For 9 crystals that contain gallium, the minimum optical phonon frequency, band gap and volume per atom were calculated with LDA in SIESTA and are given in the table.

\begin{tabular}{lrrrr}
\hline
crystal & structure & min. optical phonon at Γ (cm⁻¹) & band gap (eV) & volume per atom (Å³) \\
\hline
GaSb & wurtzite & 37.8 & 0.000 & 28.11 \\
GaTlTe2 & I4/mcm & 24.1 & 0.000 & 28.93 \\
Al2Ga2SbN3 & Cm & 63.0 & 0.000 & 16.30 \\
GaInAs2 & P-4m2 & 60.7 & 0.000 & 25.15 \\
AlGa2Sb3 & I-4m2 & 53.6 & 0.381 & 28.33 \\
Al2GaSb2As & P3m1 & 43.7 & 0.477 & 26.52 \\
GaSbAs2 & R3m & 20.3 & 0.000 & 27.34 \\
GaBSb2 & C2/m & 69.3 & 0.000 & 19.34 \\
AlGa2As2N & I-4m2 & 72.0 & 0.000 & 18.17 \\
\hline
\end{tabular}

The largest volume per atom in the table is found for GaTlTe2 (28.93 Å³), the smallest for Al2Ga2SbN3 (16.30 Å³). Where the minimum optical phonon frequency is higher, the volume per atom is usually smaller. An exception is AlGa2Sb3: its minimum optical phonon frequency is higher than that of GaSbAs2 (53.6 cm⁻¹ against 20.3 cm⁻¹), yet its volume per atom is larger (28.33 Å³ against 27.34 Å³).

Calculations of this kind do not establish that every crystal listed can be synthesised, and some are known only as hypothetical structures.